The table lists 8 crystals of space group Immm with their density, maximum atomic spin moment and mean nearest-neighbour distance, all calculated with HSE06 in the unnamed code.

| crystal | density (g/cm³) | max. spin moment of an atom (μB) | mean nearest-neighbour distance (Å) |
|---|---|---|---|
| V3GeS8 | 3.64 | 1.6 | 2.3239 |
| Mg2VO3 | 4.30 | 2.3 | 2.0907 |
| Ti3VO8 | 4.40 | 0.9 | 1.9243 |
| Mg2NiO3 | 4.68 | 1.7 | 2.0902 |
| Ti3WO8 | 5.96 | 0.8 | 1.9449 |
| BaY2NiO5 | 6.16 | 1.7 | 2.2060 |
| Al2InFe3Co6 | 7.67 | 3.3 | 2.4638 |
| Ir3WO8 | 11.38 | 0.3 | 1.9394 |

The density ranges from 3.64 g/cm³ for V3GeS8 up to 11.38 g/cm³ for Ir3WO8. The maximum atomic spin moments do not follow the densities in any clear way in these data.